Calculated densities of states near the Fermi level for crystals that contain barium

11 crystals that contain barium. Columns: densities of states near the Fermi level. Values calculated with r2SCAN, run in VASP 6.6.1. Relaxation was done separately, with PBE. Mean atomic mass: taken from the formula, not computed.

| crystal | mean atomic mass (u) | DOS within 0.2 eV of the Fermi level (states/eV per atom) |
|---|---|---|
| Ba2MnNiO6 (P4/mmm) | 48 | 0.728 |
| BaNi2GePb (I4mm) | 107 | 0.628 |
| Ba3CaN2O (P4/mmm) | 71 | 0.611 |
| BaVS3 (P6_3/mmc) | 57 | 0.450 |
| BaHfInSi2 (Cmmm) | 97 | 0.346 |
| Ba3NiP2O (P4/mmm) | 78 | 0.186 |
| BaCa2PbSe (P4/mmm) | 101 | 0.149 |
| Ba3CaP2O (P4/mmm) | 76 | 0.134 |
| Ba3CaAs2O (P4/mmm) | 88 | 0.122 |
| Ba2TaSbO6 (P4/mmm) | 67 | 0.095 |
| Ba2VInO6 (P4/mmm) | 54 | 0.091 |

The table gives no clear link between mean atomic mass and density of states near the Fermi level. Group series Ba3CaN2O 0.611 states/eV per atom, Ba3CaP2O 0.134 states/eV per atom, Ba3CaAs2O 0.122 states/eV per atom: density of states near the Fermi level goes down at each step.